## Comparison of volume per atom and density across crystals that contain silver

For 9 crystals that contain silver, we calculated the volume per atom and density with PBE in CP2K, and the results are collected below. The column for mean atomic mass is derived from the formula alone and is not a calculated result. The densities are from PBE, which usually gives slightly larger volumes than measured and hence slightly lower densities.

| crystal | structure | volume per atom (Å³) | density (g/cm³) | mean atomic mass (u) |
|---|---|---|---|---|
| Hf2InAgO6 | I-42m | 12.9 | 8.7 | 67.6 |
| LiAgO | half-Heusler | 13.3 | 5.4 | 43.6 |
| CuAgRu2 | P2/m | 14.4 | 10.7 | 93.4 |
| TiAg | P4/nmm | 17.6 | 7.3 | 77.9 |
| Cs2GaAgF6 | Fm-3m | 18.2 | 5.1 | 55.7 |
| Ag2Pt | antifluorite | 20.8 | 10.9 | 136.9 |
| Hf12CoAgBi4 | P-62m | 22.3 | 13.0 | 174.7 |
| In5Ag4AuSn2 | Cm | 23.2 | 8.6 | 120.0 |
| Cs2YAgBr6 | Fm-3m | 37.0 | 4.2 | 94.2 |

The volume per atom ranges from 12.9 Å³ for Hf2InAgO6 up to 37.0 Å³ for Cs2YAgBr6. On the whole, crystals with a higher mean atomic mass also have a larger volume per atom, though the trend is not strict. One exception is CuAgRu2 against Cs2GaAgF6: CuAgRu2 has the higher mean atomic mass (93.4 u against 55.7 u), yet its volume per atom is smaller, at 14.4 Å³ compared with 18.2 Å³. Likewise, Ag2Pt and Cs2YAgBr6 do not follow the trend. The mean atomic mass of Ag2Pt is higher, at 136.9 u against 94.2 u for Cs2YAgBr6, yet the volume per atom of Ag2Pt, 20.8 Å³, is smaller than that of Cs2YAgBr6, 37.0 Å³. The mean atomic mass of CuAgRu2 and of Cs2YAgBr6 is nearly identical, at 93.4 u and 94.2 u, yet the volume per atom is 14.4 Å³ for CuAgRu2 and 37.0 Å³ for Cs2YAgBr6.